Films with (110) faces: calculated ionisation energy and band gap

The following table gathers calculated values of the ionisation energy and band gap for 8 films with (110) faces. All of them come from revTPSS calculations carried out in VASP 6.6.1. All structures were first relaxed with r2SCAN and then used as they were.

```
crystal       crystal structure    film  ionisation energy (eV)  band gap (eV)
LiSi2N3(110)             Cmc2_1   9.2 Å                    5.42          3.762
NaNO2(110)                 Imm2  12.1 Å                    5.75          2.728
MgTe2(110)                 Pa-3  12.4 Å                    4.90          1.118
Ag4WO4(110)              I4/mmm   9.9 Å                    4.74          1.057
CdHgS2(110)              Pmn2_1  14.6 Å                    5.73          1.025
TiSnS4(110)                Imma  10.0 Å                    6.29          0.974
InSb(110)           zinc blende   9.3 Å                    4.60          0.808
TaRhO4(110)              I4_1md   9.5 Å                    6.47          0.645
```

No clear connection between the band gap and the ionisation energy emerges from these data. The ionisation energy spans a range from 4.60 eV for InSb(110) to 6.47 eV for TaRhO4(110).